**Results for point defects in crystals that contain nitrogen: defect formation energy and maximum shift of a host atom**

Below are 10 point defects in crystals that contain nitrogen with their defect formation energy and maximum shift of a host atom, each calculated with PET-OMat-S using UPET 0.3.1.

| crystal | crystal structure | defect | defect formation energy (eV) | max. shift of a host atom (Å) |
|---|---|---|---|---|
| Y2Sc3InN6 | Cm | In interstitial, cell of 25 atoms | 9.809 | 2.68 |
| AlGa6InN8 | Pm | In interstitial, cell of 33 atoms | 8.619 | 1.36 |
| Hf2Ti3CN4 | R3m | N interstitial, cell of 41 atoms | 3.250 | 0.53 |
| Hf2TiCN2 | P3m1 | Hf vacancy (next to 6 N), cell of 23 atoms | 3.238 | 0.11 |
| Al2Ga2InN5 | R3m | In-on-Al antisite (site 2 of 2), cell of 30 atoms | 2.964 | 0.21 |
| TaNbCN | R3m | Nb vacancy, cell of 27 atoms | 2.041 | 0.15 |
| Si3Ge3N8 | R-3m | Li interstitial, cell of 29 atoms | 1.742 | 0.25 |
| TaNbN2 | Pmma | Nb vacancy, cell of 31 atoms | 1.113 | 0.07 |
| Al2GaInN4 | I-4 | Ga-on-In antisite, cell of 32 atoms | -1.093 | 0.14 |
| NbMoN2 | P-6m2 | Nb-on-Mo antisite, cell of 36 atoms | -2.015 | 0.04 |

The maximum shift of a host atom and the defect formation energy mostly rise together: a larger maximum shift of a host atom usually comes with a higher defect formation energy. One exception involves the Li interstitial in Si3Ge3N8 and the Hf vacancy in Hf2TiCN2. The maximum shift of a host atom of the Li interstitial in Si3Ge3N8 (0.25 Å) exceeds that of the Hf vacancy in Hf2TiCN2 (0.11 Å), while its defect formation energy (1.742 eV) is lower than that of the Hf vacancy in Hf2TiCN2 (3.238 eV). The maximum shift of a host atom ranges from 0.04 Å for the Nb-on-Mo antisite in NbMoN2 to 2.68 Å for the In interstitial in Y2Sc3InN6.